The table below lists the distance to the site's neighbours, maximum gap near the Fermi level and change in volume per atom of 9 point defects in crystals that contain zinc. I calculated all values with PBEsol in the unnamed plane-wave code.

\begin{tabular}{lrrrrr}
\hline
crystal & crystal structure & defect & mean distance to neighbours (Å) & max. gap near the Fermi level (eV) & change in volume (\%) \\
\hline
ZnNi3O4 & R-3m & Li-doped, cell of 32 atoms & 2.1507 & 0.3 & -0.594 \\
ZnSe & wurtzite & 5.56\% As & 2.3787 & 1.1 & -0.141 \\
ZnAg2O4 & I4\_1/amd & Ga-doped, cell of 28 atoms & 1.8669 & 0.3 & 0.217 \\
ZnTe & P6\_422 & 3.7\% Hg & 2.8103 & 0.4 & 0.765 \\
ZnSnO3 & R-3 & 12.5\% Ta & 2.0082 & 1.5 & 0.832 \\
TiZnO3 & R-3 & Sb-doped, cell of 40 atoms & 2.0801 & 2.5 & 1.976 \\
Mg2ZnCdO4 & P3m1 & 6.25\% Cl & 2.3809 & 0.7 & 4.312 \\
MgZn4O5 & C2/m & Sn-doped, cell of 30 atoms & 2.3247 & 1.1 & 4.821 \\
K2MgZnF6 & Fm-3m & 25\% Tl & 2.2883 & 3.2 & 5.975 \\
\hline
\end{tabular}

Here the distance to the site's neighbours and the change in volume per atom appear to go their own ways. For ZnSe with 5.56% As and Mg2ZnCdO4 with 6.25% Cl, the distances to the site's neighbours of 2.3787 Å and 2.3809 Å are practically the same, while the changes in volume per atom of -0.141 % and 4.312 % differ clearly.